Each of the 15 crystals of space group Imm2 in this table has its shear modulus, mean nearest-neighbour distance, formation energy and bulk modulus given, calculated with MACE-MPA-0 in MACE 0.3.16.

| crystal | shear modulus (GPa) | mean nearest-neighbour distance (Å) | formation energy (eV/atom) | bulk modulus (GPa) |
|---|---|---|---|---|
| Zn2CdHg2Te5 | 15.43 | 2.754 | -0.3618 | 37.4 |
| NiIrRuSi6 | 22.88 | 2.396 | -0.4022 | 167.7 |
| NiPtRuSi6 | 23.18 | 2.397 | -0.3930 | 154.0 |
| Ga5Sb4As | 25.97 | 2.612 | -0.1844 | 49.1 |
| GaIn2AsP2 | 29.40 | 2.475 | -0.2901 | 66.6 |
| Mg2Zn2CdO5 | 36.32 | 2.021 | -1.9422 | 110.4 |
| AlGa4As4P | 37.11 | 2.440 | -0.4010 | 72.6 |
| YZrFe2Co2 | 40.00 | 2.623 | -0.2001 | 117.4 |
| Ta4Al7Co | 60.48 | 2.716 | -0.2314 | 157.9 |
| CoNiMoSi6 | 70.37 | 2.354 | -0.2679 | 165.3 |
| VNiPt | 103.85 | 2.612 | -0.4253 | 246.6 |
| B3PN2 | 108.27 | 1.683 | -0.4401 | 199.8 |
| ZrHf3N4 | 149.77 | 2.262 | -1.7638 | 259.9 |
| CoIrRu | 175.64 | 2.625 | 0.0486 | 293.5 |
| Hf2Ti2NbC5 | 189.25 | 2.222 | -0.8510 | 264.2 |

The formation energy ranges from -1.9422 eV/atom for Mg2Zn2CdO5 up to 0.0486 eV/atom for CoIrRu. Crystals with a higher formation energy mostly have a larger mean nearest-neighbour distance too.

CoNiMoSi6 and VNiPt go against this. CoNiMoSi6 has the higher formation energy, -0.2679 eV/atom to -0.4253 eV/atom, while its mean nearest-neighbour distance of 2.354 Å is smaller than the 2.612 Å of VNiPt. Mean formation energy: -0.1627 eV/atom for the 4 crystals that contain cobalt, -0.6777 eV/atom for all others.